Below, distance to the site's neighbours, maximum atomic spin moment and density of states near the Fermi level for 7 point defects in crystals that contain nickel. All of it was calculated in VASP 6.6.1 at the LDA level.

| crystal | crystal structure | defect | mean distance to neighbours (Å) | max. spin moment of an atom (μB) | DOS within 0.4 eV of the Fermi level (states/eV per atom) |
|---|---|---|---|---|---|
| Fe2CoNiB4 | Pm | 12.5% Al | 2.21 | 0.61 | 0.6 |
| MnNiP | P-62m | C-doped, cell of 27 atoms | 2.15 | 2.30 | 0.8 |
| HfMnCoNi | F-43m | 12.5% Fe | 2.55 | 2.93 | 0.9 |
| Co3Ni3Pt2 | P-4m2 | 8.33% Cu, +0.8% biaxial strain in the (001) plane | 2.55 | 1.63 | 1.3 |
| Ni | fcc | 12.5% In | 2.50 | 0.34 | 1.3 |
| NiPd | R-3m | 6.25% Al | 2.63 | 0.75 | 1.4 |
| NiPt | R-3m | Ir-doped, cell of 32 atoms | 2.60 | 0.71 | 1.5 |

The largest distance to the site's neighbours belongs to NiPd with 6.25% Al, at 2.63 Å, and the smallest distance to the site's neighbours to C-doped MnNiP, at 2.15 Å. A higher density of states near the Fermi level usually comes with a larger distance to the site's neighbours here, with some exceptions. Compare Ni with 12.5% In and HfMnCoNi with 12.5% Fe. The density of states near the Fermi level of Ni with 12.5% In is higher (1.3 states/eV per atom against 0.9 states/eV per atom), but its distance to the site's neighbours is smaller (2.50 Å against 2.55 Å).